## The density of states near the Fermi level and lattice parameter b of crystals of space group Pm that contain germanium from calculation

For 8 crystals of space group Pm that contain germanium, the density of states near the Fermi level and lattice parameter b given below were calculated with PBE in GPAW.

```
crystal      DOS within 0.2 eV of the Fermi level (states/eV per atom)  b (Å)
Ir4Si3Ge                                                          0.48   3.36
Ta4Ge3C                                                           0.51   2.93
CoPd3Si3Ge                                                        0.30   3.39
CoPt3Ge4                                                          0.36   3.68
Ni3IrSi2Ge2                                                       0.29   3.44
Ti3PdSi2Ge2                                                       0.70   3.02
Ni2PdRuGe4                                                        0.37   3.28
CoNiPd2Ge4                                                        0.33   3.45
```

Among these crystals, the density of states near the Fermi level is highest for Ti3PdSi2Ge2 (0.70 states/eV per atom) and lowest for Ni3IrSi2Ge2 (0.29 states/eV per atom). Crystals with a larger lattice parameter b tend to have a lower density of states near the Fermi level. Compared with CoPd3Si3Ge, CoPt3Ge4 has a larger lattice parameter b (3.68 Å against 3.39 Å) but a higher density of states near the Fermi level (0.36 states/eV per atom against 0.30 states/eV per atom), contrary to the trend. Some of the crystals considered exist only on paper, and calculations of this kind cannot show whether all of them can be made.